The density of states near the Fermi level and substitution energy of 13 point defects in crystals that contain aluminium were calculated with r2SCAN in VASP and are gathered in the table that follows.

| crystal | crystal structure | defect | DOS within 0.4 eV of the Fermi level (states/eV per atom) | substitution energy (eV) |
|---|---|---|---|---|
| CaAl2 | cubic Laves | Sn-doped, cell of 24 atoms | 0.45 | -0.21 |
| AlPt3 | I4/mcm | Au-doped, cell of 32 atoms | 0.47 | 0.62 |
| ZrAl3 | I4/mmm | Ge-doped, cell of 32 atoms | 0.26 | 0.26 |
| Al6Ni2CuPt | P3m1 | Sn-doped, cell of 30 atoms | 0.20 | 1.20 |
| Al2Pt | antifluorite | Fe-doped, cell of 48 atoms | 0.39 | 3.21 |
| AlCo2Si2 | P-3m1 | Ir-doped, cell of 45 atoms | 0.31 | -0.13 |
| Ti2AlN | P6_3/mmc | Ga-doped, cell of 32 atoms | 0.42 | -0.10 |
| CaAl2Ni3 | P6/mmm | Ba-doped, cell of 36 atoms | 0.42 | 1.30 |
| Al5Cu | P-3m1 | Ge-doped, cell of 24 atoms | 0.36 | 0.62 |
| Al | I4/mmm | V-doped, cell of 36 atoms | 0.40 | -0.61 |
| MnAl12 | Im-3 | In-doped, cell of 26 atoms | 0.29 | 0.74 |
| BaAl9Fe2 | P6/mmm | Ni-doped, cell of 24 atoms | 0.41 | -1.35 |
| AlNi | CsCl type | Ge-doped, cell of 32 atoms | 0.42 | 1.16 |

The highest density of states near the Fermi level in the set belongs to Au-doped AlPt3 (0.47 states/eV per atom), and the lowest belongs to Sn-doped Al6Ni2CuPt (0.20 states/eV per atom). Whatever the substitution energy, the density of states near the Fermi level varies without any evident dependence on it in this set. The defects are neutral, and their energies refer to atoms exchanged with the pure elements.